The table lists the volume per atom, minimum optical phonon frequency, formation energy and maximum zone-centre phonon frequency without LO shift of 8 crystals that contain zinc. All values were calculated with r2SCAN in GPAW 26.7.0.

```
crystal         structure  volume per atom (Å³)  min. optical phonon at Γ (cm⁻¹)  formation energy (eV/atom)  max. phonon at Γ, no LO shift (cm⁻¹)
Zn2Sn        antifluorite                  21.3                              108                        0.16                                141.99
ZnHgSe2              P3m1                  26.0                               30                       -0.53                                208.34
Zn2TeSe               R3m                  25.4                               49                       -0.68                                210.09
ZnCu2GeSe4          I-42m                  21.8                               63                       -0.44                                267.65
Mg3ZnTeSe2S          Amm2                  26.1                               48                       -1.17                                327.42
ZnHgS2               P3m1                  22.6                               40                       -0.59                                329.68
MgZnSeS              P3m1                  22.7                               72                       -1.23                                350.36
ZnCuAgGeS4            I-4                  20.0                               57                       -0.52                                369.76
```

For formation energy, Zn2Sn stands at the top with 0.16 eV/atom. MgZnSeS stands at the bottom with -1.23 eV/atom. The volume per atom largely runs against the formation energy. Crystals with a higher formation energy mostly show a smaller volume per atom. An exception is ZnHgSe2. Its formation energy of -0.53 eV/atom is higher than the -1.23 eV/atom of MgZnSeS. Its volume per atom of 26.0 Å³ is larger than the 22.7 Å³ of MgZnSeS. For the 4 crystals that contain sulfur, the formation energy averages -0.88 eV/atom. The remaining crystals average -0.37 eV/atom.

Whether every crystal here can be made is not settled by these calculations. Some are hypothetical.